## Calculated mean nearest-neighbour distance, density and formation energy of crystals of space group Fd-3m

The table lists the mean nearest-neighbour distance, density and formation energy of 12 crystals of space group Fd-3m. All values were calculated with SevenNet-l3i5 in SevenNet.

```
crystal	mean nearest-neighbour distance (Å)	density (g/cm³)	formation energy (eV/atom)
NaTl	3.33	6.664	-0.1315
NaIn	3.24	4.354	-0.1661
LiIn	2.99	4.920	-0.2739
TiVC2	2.11	5.334	-0.6933
Cd2Os2O7	2.03	8.694	-1.0336
CuReO4	1.81	6.213	-1.2251
Cd2Re2O7	2.03	8.424	-1.3152
GeO2	1.73	2.720	-1.4970
LiReO4	1.81	4.925	-1.7787
Sr2NF	2.64	4.471	-1.8988
Sc2Sn2O7	2.10	5.462	-2.3885
SiO2	1.61	1.923	-2.7868
```

In this table, the mean nearest-neighbour distance of NaTl is the largest, at 3.33 Å. That of SiO2 is the smallest, at 1.61 Å. Crystals with a higher formation energy mostly have a larger mean nearest-neighbour distance as well. An exception is CuReO4. Its formation energy of -1.2251 eV/atom is higher than the -1.8988 eV/atom of Sr2NF. Its mean nearest-neighbour distance of 1.81 Å is smaller than the 2.64 Å of Sr2NF.